## Effective hole mass and volume per atom of crystals of space group Cm

The numbers below are calculated, not measured. They give effective hole mass and volume per atom for 9 crystals of space group Cm, from PBE runs in VASP 6.6.1. The mean atomic mass follows from the formula alone. The calculations don't give it.

| crystal | mean atomic mass (u) | hole mass (mₑ) | volume per atom (Å³) |
|---|---|---|---|
| SiGe2Sn3C6 | 50.1 | 0.3 | 14.001 |
| Al4In3As2P5 | 54.1 | 0.4 | 23.775 |
| Si5Ge6Sn | 57.9 | 0.1 | 23.077 |
| Al3Ga2SbP4 | 46.6 | 0.3 | 22.464 |
| Al2Ga5InAs8 | 69.8 | 0.1 | 24.401 |
| Zr2Si2SO7 | 31.9 | 1.7 | 12.731 |
| Y4S5O | 53.2 | 0.5 | 22.123 |
| Al8As5P3 | 42.7 | 0.3 | 22.492 |
| AlGaIn4P6 | 61.8 | 0.2 | 24.446 |

- If you sort by mean atomic mass, the effective hole mass mostly drops as you go. A higher mean atomic mass tends to mean a smaller effective hole mass.
- Y4S5O and Al8As5P3 go against this. Y4S5O has the higher mean atomic mass of the two (53.2 u against 42.7 u), but its effective hole mass is larger: 0.5 mₑ against 0.3 mₑ.
- Al4In3As2P5 does not follow the tendency either, compared with SiGe2Sn3C6. Its mean atomic mass is higher, at 54.1 u against 50.1 u. Its effective hole mass is larger, though, at 0.4 mₑ against 0.3 mₑ.